**Point defects in crystals that contain nitrogen: maximum shift of a host atom, defect formation energy and outward shift of the neighbours**

The table lists the maximum shift of a host atom, defect formation energy and outward shift of the neighbours of 13 point defects in crystals that contain nitrogen, calculated with PET-OMAD-S in UPET 0.3.1.

```
crystal,crystal structure,defect,max. shift of a host atom (Å),defect formation energy (eV),mean outward shift of neighbours (Å)
Ga6AsP2N3,Cm,"Ga vacancy (site 1 of 6), cell of 23 atoms",0.5,1.727,-0.4
ZrHfTiN3,Imm2,"Ti-on-Hf antisite, cell of 30 atoms",0.1,0.142,0.0
Ti4CN3,Pmmm,"C-on-N antisite (site 1 of 2), cell of 32 atoms",0.0,1.866,0.0
YScIn2N4,P4/mmm,"N vacancy (next to 2 In and 4 Y), cell of 31 atoms",0.1,2.154,0.0
WMo3N4,P-3m1,"Mo vacancy (site 2 of 2), cell of 31 atoms",0.1,0.204,0.0
AlGaPN,P3m1,"N vacancy, cell of 35 atoms",0.4,2.360,0.0
TiTaCN,R3m,"Ta vacancy, cell of 27 atoms",0.1,3.526,0.0
Zr2HfTiN4,I4/mmm,"N vacancy (next to 2 Hf, 2 Ti and 2 Zr), cell of 31 atoms",0.1,3.033,0.1
Ta2NbN3,P-6,"Ta vacancy (6-fold site), cell of 35 atoms",0.1,3.995,0.1
Zr3CN,R3c,"N vacancy, cell of 29 atoms",0.1,4.145,0.1
Zr2Hf2N3,R3m,"Zr vacancy (site 2 of 2), cell of 27 atoms",0.1,4.550,0.1
HfTiCN,P4/mmm,"N vacancy, cell of 31 atoms",0.1,3.366,0.1
Sc2TiAgN4,P-6m2,"Ti vacancy, cell of 31 atoms",0.5,7.438,0.3
```

The defect formation energy and the outward shift of the neighbours tend to rise together. An exception: the Ga vacancy in Ga6AsP2N3, with a higher defect formation energy than the Ti-on-Hf antisite in ZrHfTiN3 (1.727 eV against 0.142 eV), has an outward shift of the neighbours of -0.4 Å, which is smaller than the 0.0 Å of the Ti-on-Hf antisite in ZrHfTiN3. In the table, the Ti vacancy in Sc2TiAgN4 has the highest defect formation energy, at 7.438 eV, and the Ti-on-Hf antisite in ZrHfTiN3 has the lowest defect formation energy, at 0.142 eV.

Defect energies are for neutral defects, with atoms exchanged with the pure elements.